I calculated the density of states near the Fermi level, density and volume per atom of 8 crystals of space group I4/mmm with HSE06, using the unnamed plane-wave code, and put the results in the table below.

```
crystal   DOS within 0.2 eV of the Fermi level (states/eV per atom)  density (g/cm³)  volume per atom (Å³)
Ta2V                                                          1.165            13.85                16.501
Zr3Sn                                                         0.652             7.24                22.483
CuPd2                                                         0.420            10.93                14.002
VMo2                                                          0.386             9.26                14.518
AlCu5Hg2                                                      0.230            10.68                14.499
Ti3WC4                                                        0.219             7.84                 9.939
AlCu7                                                         0.204             8.02                12.216
P2SeO2                                                        0.074             4.70                12.227
```

Ta2V has the highest density of states near the Fermi level in the table at 1.165 states/eV per atom, and P2SeO2 has the lowest density of states near the Fermi level at 0.074 states/eV per atom. I see a tendency for a larger volume per atom to come with a higher density of states near the Fermi level, with a few entries that don't follow it. I'd point to P2SeO2 and Ti3WC4 as one exception. The volume per atom is 12.227 Å³ for P2SeO2 and 9.939 Å³ for Ti3WC4, while the density of states near the Fermi level is 0.074 states/eV per atom for P2SeO2 and 0.219 states/eV per atom for Ti3WC4, so the density of states near the Fermi level of P2SeO2 is lower despite its larger volume per atom.